The table lists defect formation energy and maximum shift of a host atom for 14 point defects in crystals that contain niobium. All values were calculated with r2SCAN in the unnamed code.

| crystal | crystal structure | defect | defect formation energy (eV) | max. shift of a host atom (Å) |
|---|---|---|---|---|
| Y2TaNbO8 | C2 | Ta-on-Nb antisite, cell of 48 atoms | −0.6 | 0.04 |
| Nb2CrWN2 | P4mm | Nb-on-W antisite, cell of 24 atoms | −0.2 | 0.03 |
| NbN | WC type | O interstitial, cell of 37 atoms | 0.2 | 0.15 |
| Nb2Al3Ni | P6_3/mmc | Al-on-Ni antisite, cell of 36 atoms | 0.8 | 0.13 |
| TiNbSiGe | Cm | H interstitial, cell of 33 atoms | 0.8 | 0.26 |
| ScNbC2 | R-3m | Sc-on-Nb antisite, cell of 28 atoms | 1.3 | 0.07 |
| Ta3NbN4O4 | Cm | Ta interstitial, cell of 37 atoms | 1.7 | 0.43 |
| LiNbO3 | R3c | O interstitial, cell of 41 atoms | 1.8 | 0.72 |
| Nb4Sn3 | I4/mmm | Sn-on-Nb antisite (14-fold site), cell of 35 atoms | 2.3 | 0.17 |
| ZrTa2Nb3N6 | Cm | N vacancy (next to 3 Nb and 3 Ta), cell of 35 atoms | 3.0 | 0.04 |
| HfTi2NbN4 | C2/m | N vacancy (next to 2 Hf, 1 Nb and 3 Ti), cell of 31 atoms | 3.0 | 0.13 |
| Ta3Nb2C5 | R-3m | Nb vacancy, cell of 39 atoms | 4.2 | 0.09 |
| Ti2NbWO8 | Pm | O vacancy (site 3 of 8), cell of 23 atoms | 5.9 | 0.29 |
| Hf3Nb2C5 | R-3m | Nb vacancy, cell of 29 atoms | 7.3 | 0.11 |

The Nb vacancy in Hf3Nb2C5 has the highest defect formation energy in the table, 7.3 eV. The lowest defect formation energy belongs to the Ta-on-Nb antisite in Y2TaNbO8, with −0.6 eV. The maximum shift of a host atom varies without clear relation to the defect formation energy. Split the table by whether the crystals contain carbon. The 3 that do have a mean defect formation energy of 4.3 eV. The others have a mean of 1.7 eV. We consider neutral defects only. The reference for exchanged atoms is the pure elements.